Calculated values of mean nearest-neighbour distance and band gap for crystals of three elements

Using SIESTA 5.4.2 with vdW-DF-cx, I obtained the mean nearest-neighbour distance and band gap of 7 crystals of three elements, listed in the table below.

| crystal | structure | mean nearest-neighbour distance (Å) | band gap (eV) |
|---|---|---|---|
| AlGaO3 | R32 | 1.91 | 3.75 |
| HfSiC2 | P3m1 | 1.96 | 1.17 |
| HfPbO3 | P4mm | 2.16 | 2.30 |
| Ba3Mo2O7 | I4/mmm | 2.20 | 0.00 |
| ZrTaC2 | P-3m1 | 2.27 | 0.00 |
| BaCu2S2 | I4/mmm | 2.57 | 0.45 |
| NiRuSn8 | I-4c2 | 2.73 | 0.00 |

The smallest mean nearest-neighbour distance in this set is that of AlGaO3 (1.91 Å), and the largest is that of NiRuSn8 (2.73 Å). Looking at the mean nearest-neighbour distances and band gaps together, a larger mean nearest-neighbour distance is mostly accompanied by a smaller band gap. This does not hold for BaCu2S2 and Ba3Mo2O7. Although the mean nearest-neighbour distance of BaCu2S2 is larger (2.57 Å compared with 2.20 Å), its band gap of 0.45 eV is larger than the 0.00 eV of Ba3Mo2O7.